## Elastic constant C33, elastic constant C13 and minimum optical phonon frequency for crystals of space group R-3m

I calculated the elastic constant C33, elastic constant C13 and minimum optical phonon frequency of 14 crystals of space group R-3m with PET-MAD-S 1.6, using UPET, and put the results in the table below.

| crystal | C33 (GPa) | C13 (GPa) | min. optical phonon at Γ (cm⁻¹) |
|---|---|---|---|
| Li3AgSe2 | 78 | 14.19 | −67 |
| Ag4AsBr | 31 | 26.11 | −35 |
| BaCaCl2F2 | 29 | 27.14 | 32 |
| HgPbTe2 | 60 | 34.82 | 35 |
| Zn6InBi | 54 | 35.01 | −42 |
| SrMgCl4 | 54 | 37.55 | −136 |
| ScCuTe2 | 96 | 40.45 | −57 |
| HgPbSe2 | 80 | 41.15 | 47 |
| GeSnS2 | 85 | 43.42 | −107 |
| HgPbS2 | 90 | 49.00 | 52 |
| Zn5TeS4 | 153 | 54.33 | 14 |
| Sr3Bi2O8 | 205 | 64.70 | −113 |
| Hf2Nb3N5 | 337 | 183.80 | 78 |
| TaNb6N7 | 320 | 222.18 | −65 |

I get the highest elastic constant C13 for TaNb6N7, 222.18 GPa, and the lowest elastic constant C13 for Li3AgSe2, 14.19 GPa. I see a tendency for a higher elastic constant C13 to come with a higher elastic constant C33, with a few entries that don't follow it. I'd point to Zn6InBi and Li3AgSe2 as one exception. The elastic constant C13 is 35.01 GPa for Zn6InBi and 14.19 GPa for Li3AgSe2, while the elastic constant C33 is 54 GPa for Zn6InBi and 78 GPa for Li3AgSe2, so the elastic constant C33 of Zn6InBi is lower despite its higher elastic constant C13. I also see this with GeSnS2 compared to ScCuTe2. The elastic constant C13 of GeSnS2 is higher, 43.42 GPa against 40.45 GPa, while its elastic constant C33 is lower, 85 GPa against 96 GPa. Some frequencies in the table are negative. This is the usual way of writing imaginary frequencies, and their presence means the structure is not stable as given.